The table below lists the maximum atomic spin moment, distance to the site's neighbours and change in volume per atom of 17 point defects in crystals that contain silicon. All values were calculated with r2SCAN+rVV10 in the unnamed plane-wave code.

```
crystal     crystal structure                      defect  max. spin moment of an atom (μB)  mean distance to neighbours (Å)  change in volume (%)
Ni2SiO4                spinel  Cl-doped, cell of 28 atoms                              1.66                             2.11                   5.0
ZnSiN2                 Pna2_1  In-doped, cell of 32 atoms                              0.15                             2.08                   3.8
CuSiO3                   Pmma                      25% Sn                              0.71                             1.93                   2.9
Mg2SiO4                 P-3m1  In-doped, cell of 42 atoms                              0.22                             2.03                   2.6
SiO2                    I-42d  Sb-doped, cell of 48 atoms                              0.16                             1.98                   2.5
Y2Si2O7                  C2/m   V-doped, cell of 33 atoms                              0.77                             1.78                   1.7
HfSiO4               I4_1/amd   V-doped, cell of 48 atoms                              0.77                             1.75                   1.3
YScSi2O7                   C2  Fe-doped, cell of 33 atoms                              2.86                             1.77                   1.2
Si3N4                  P6_3/m  Mn-doped, cell of 42 atoms                              2.41                             1.83                   1.0
SiGe              zinc blende  Na-doped, cell of 54 atoms                              0.15                             2.76                   0.8
FeSi                CsCl type  Ni-doped, cell of 32 atoms                              0.48                             2.38                   0.7
TiSi2O6                  C222  Ta-doped, cell of 36 atoms                              0.25                             1.90                   0.5
SiC                      P3m1  Cu-doped, cell of 70 atoms                              0.59                             2.00                   0.4
BaSi2                    Pnma  Fe-doped, cell of 48 atoms                              2.97                             2.43                  -0.1
ZrSiO4               I4_1/amd   W-doped, cell of 48 atoms                              1.19                             2.17                  -0.5
In2Si2O7                 C2/m   B-doped, cell of 44 atoms                              0.55                             1.48                  -1.4
ScGaSiGeO7                 P1   B-doped, cell of 44 atoms                              0.46                             1.48                  -2.4
```

The largest change in volume per atom in the table belongs to Cl-doped Ni2SiO4 (5.0 %), and the smallest belongs to B-doped ScGaSiGeO7 (-2.4 %). The distance to the site's neighbours does not follow the change in volume per atom in any clear way across this set.